Using PySCF with RPBE, the density of states near the Fermi level and Fermi velocity were computed for 6 crystals that contain niobium. The table below summarises the results. The crystal structures had been relaxed with PBE before these calculations were made. No calculation was needed for the mean atomic mass, which was derived from the formula of each crystal.

```
crystal  structure  DOS within 0.2 eV of the Fermi level (states/eV per atom)  mean atomic mass (u)  mean Fermi velocity (×10⁵ m/s)
TaNbSi2       Amm2                                                       0.38                  82.5                           6.894
NbW      CsCl type                                                       0.61                 138.4                           7.925
NbMo          Cmmm                                                       0.62                  94.4                           7.678
NbW         P2_1/m                                                       0.65                 138.4                           6.223
NbW           Cmmm                                                       0.66                 138.4                           7.217
NbW           R-3m                                                       1.14                 138.4                           4.861
```

The density of states near the Fermi level ranged from 0.38 states/eV per atom for TaNbSi2 to 1.14 states/eV per atom for NbW (R-3m). The mean atomic mass and the density of states near the Fermi level generally rose together: a higher mean atomic mass mostly went with a higher density of states near the Fermi level. One exception was NbW (CsCl type), whose mean atomic mass of 138.4 u was higher than the 94.4 u of NbMo, while its density of states near the Fermi level, 0.61 states/eV per atom, was lower than that of NbMo, 0.62 states/eV per atom.